# Calculated band gap, mean nearest-neighbour distance and formation energy for crystals that contain silicon

For 10 crystals that contain silicon, band gap, mean nearest-neighbour distance and formation energy were calculated with SCAN, using GPAW 26.7.0. The results are collected below.

| crystal | structure | band gap (eV) | mean nearest-neighbour distance (Å) | formation energy (eV/atom) |
|---|---|---|---|---|
| SiPb | CsCl type | 0.0 | 3.11 | 0.7170 |
| SiGe | NiAs type | 0.0 | 2.61 | 0.4418 |
| Fe6SiSn2 | P-62m | 0.0 | 2.40 | 0.0484 |
| SiC | rock salt | 0.0 | 2.02 | 0.5175 |
| SiPb | I-4m2 | 0.0 | 2.86 | 0.6026 |
| Si6GeSn | P-42m | 0.3 | 2.40 | 0.0916 |
| Be2SiGeAs2P2 | P1 | 0.9 | 2.22 | -0.3355 |
| SiC | P6_3mc | 2.6 | 1.89 | -0.3075 |
| SiC | wurtzite | 2.7 | 1.88 | -0.3028 |
| Tl2SiF6 | Fm-3m | 5.3 | 2.00 | -2.7939 |

In general, the formation energy decreases as the band gap increases, though not in every case. Compare SiC (wurtzite) and Be2SiGeAs2P2. With 2.7 eV, the band gap of SiC (wurtzite) is larger than the 0.9 eV of Be2SiGeAs2P2, yet its formation energy, -0.3028 eV/atom, is higher than -0.3355 eV/atom.